Surface energy, mean nearest-neighbour distance and maximum atomic spin moment of films with (001) faces

We calculated the surface energy, mean nearest-neighbour distance and maximum atomic spin moment of 14 films with (001) faces with PBE, using Quantum ESPRESSO. The results are listed below.

| crystal | crystal structure | film | surface energy (J/m²) | mean nearest-neighbour distance (Å) | max. spin moment of an atom (μB) |
|---|---|---|---|---|---|
| FeMo2(001) | Fmmm | 19.3 Å | 2.941 | 2.60 | 2.4 |
| MnS(001) | rock salt | 10.2 Å | 0.324 | 2.53 | 4.2 |
| KMnS2(001) | C2/c | 4.9 Å | 0.274 | 2.52 | 3.4 |
| Co5Ru(001) | P2/m | 6.2 Å | 2.251 | 2.50 | 1.9 |
| Co(001) | fcc | 15.8 Å | 2.530 | 2.47 | 1.9 |
| Fe(001) | fcc | 3.5 Å | 2.064 | 2.46 | 2.8 |
| CoTe2(001) | Pnnm | 5.9 Å | 0.555 | 2.46 | 0.8 |
| Fe2Ni3(001) | Immm | 6.3 Å | 2.324 | 2.45 | 2.8 |
| CoPd(001) | Fd-3m | 3.8 Å | 1.700 | 2.44 | 2.1 |
| FeCo(001) | Imma | 8.1 Å | 2.251 | 2.42 | 2.9 |
| MnSi(001) | P2_13 | 9.1 Å | 2.037 | 2.33 | 2.7 |
| CoAs(001) | Pnma | 8.8 Å | 1.075 | 2.32 | 0.0 |
| Cr3S4(001) | C2/m | 10.8 Å | 1.220 | 2.27 | 2.5 |
| MnO2(001) | rutile | 7.2 Å | 1.782 | 1.84 | 2.5 |

MnS(001) has the largest maximum atomic spin moment in the table, 4.2 μB, and CoAs(001) has the smallest maximum atomic spin moment, 0.0 μB. No clear trend links the maximum atomic spin moment to the mean nearest-neighbour distance across these crystals.